**Calculated band gap and effective hole mass of crystals that contain sodium**

The following table gives calculated values for the band gap and effective hole mass of 9 crystals that contain sodium. The calculations were carried out in VASP with LDA. These calculations start from crystal structures that had been relaxed with r2SCAN.

\begin{tabular}{lrr}
\hline
crystal & band gap (eV) & hole mass (mₑ) \\
\hline
KNaBr2 (P-3m1) & 3.808 & 1.06 \\
K3NaTe2O6 (P-3) & 3.483 & 2.04 \\
KNa3Te2O6 (P-3) & 3.474 & 1.66 \\
KNaTeO3 (P3) & 3.429 & 1.90 \\
Na2TeO3 (P-3) & 3.213 & 3.30 \\
NaLiY2S4 (Cm) & 1.582 & 0.50 \\
NaLiY2Se4 (Cm) & 1.252 & 0.38 \\
NaLiY2Te4 (Cm) & 0.742 & 0.29 \\
NaMnBi (P4/nmm) & 0.317 & 0.26 \\
\hline
\end{tabular}

The band gap ranges from 0.317 eV for NaMnBi to 3.808 eV for KNaBr2. Broadly speaking, the effective hole mass increases with the band gap in this set, so that a larger band gap generally means a larger effective hole mass. The tendency does not hold for every pair. Compare KNaBr2 and Na2TeO3: KNaBr2 has the larger band gap (3.808 eV against 3.213 eV), while its effective hole mass is smaller (1.06 mₑ against 3.30 mₑ). The series NaLiY2S4 1.582 eV, NaLiY2Se4 1.252 eV, NaLiY2Te4 0.742 eV is instructive. Only one element changes, moving down a group of the periodic table, and the band gap falls at every step. Of the crystals in the table, 4 contain potassium. Their mean band gap is 3.548 eV, whereas the remaining crystals have a mean of 1.421 eV.